For 15 point defects in crystals that contain silicon we calculated the defect formation energy, density of states near the Fermi level and maximum shift of a host atom with PBE, running GPAW 26.7.0, and the results are summarised below.

```
crystal     crystal structure                                                       defect  defect formation energy (eV)  DOS within 0.4 eV of the Fermi level (states/eV per atom)  max. shift of a host atom (Å)
SiGe2Pb3                 P3m1  Ge-on-Pb antisite (next to 1 Ge and 3 Si), cell of 24 atoms                          -0.2                                                      0.181                          0.222
MoSiC2                 P6_3mc                             C interstitial, cell of 33 atoms                           2.0                                                      0.469                          0.153
Si2GeC                   P3m1                           Ge-on-C antisite, cell of 36 atoms                          -0.7                                                      0.208                          0.348
SiGe7                      Cm                            Ge interstitial, cell of 33 atoms                           2.6                                                      0.204                          0.162
Si4GeSnC4                P3m1            Ge-on-Si antisite (site 2 of 4), cell of 30 atoms                           0.9                                                      0.135                          0.091
NbSiC2                    R3m                    C vacancy (3-fold site), cell of 27 atoms                           1.4                                                      0.405                          0.352
Si4GeSn2C5               P3m1                    C vacancy (site 2 of 5), cell of 35 atoms                           3.0                                                      0.151                          1.271
TiCoSi2Ge2                R3m                            Ti interstitial, cell of 25 atoms                           0.4                                                      0.480                          0.208
TaSiC2                   P3m1                    C vacancy (site 6 of 6), cell of 35 atoms                           1.1                                                      0.343                          0.584
Si4Ge3C                 P-43m                           C-on-Si antisite, cell of 32 atoms                           2.4                                                      0.125                          0.361
WSi2                   I4/mmm                             H interstitial, cell of 28 atoms                           1.6                                                      0.155                          0.152
Si7Ge2C5                   Cm                   Si vacancy (site 7 of 7), cell of 27 atoms                           0.2                                                      0.145                          0.419
Si3Ge3C2                 P3m1                   Si vacancy (site 1 of 3), cell of 31 atoms                           2.1                                                      0.188                          0.325
Si4Ge2SnC3                 Cm                    C vacancy (site 1 of 3), cell of 29 atoms                           1.5                                                      0.199                          0.748
NiSi2                fluorite                                 Si vacancy, cell of 23 atoms                           0.8                                                      0.295                          0.062
```

The maximum shift of a host atom ranges from 0.062 Å for the Si vacancy in NiSi2 to 1.271 Å for the C vacancy in Si4GeSn2C5. The values give no clear sign that maximum shift of a host atom and density of states near the Fermi level are connected in this set. Although their maximum shifts of a host atom are close, at 0.348 Å for the Ge-on-C antisite in Si2GeC and 0.352 Å for the C vacancy in NbSiC2, the densities of states near the Fermi level differ clearly: 0.208 states/eV per atom against 0.405 states/eV per atom. Splitting the table, the 3 crystals that contain tin give a mean maximum shift of a host atom of 0.703 Å, the remainder 0.279 Å. Only neutral defects are considered, and atoms are exchanged with the pure elements.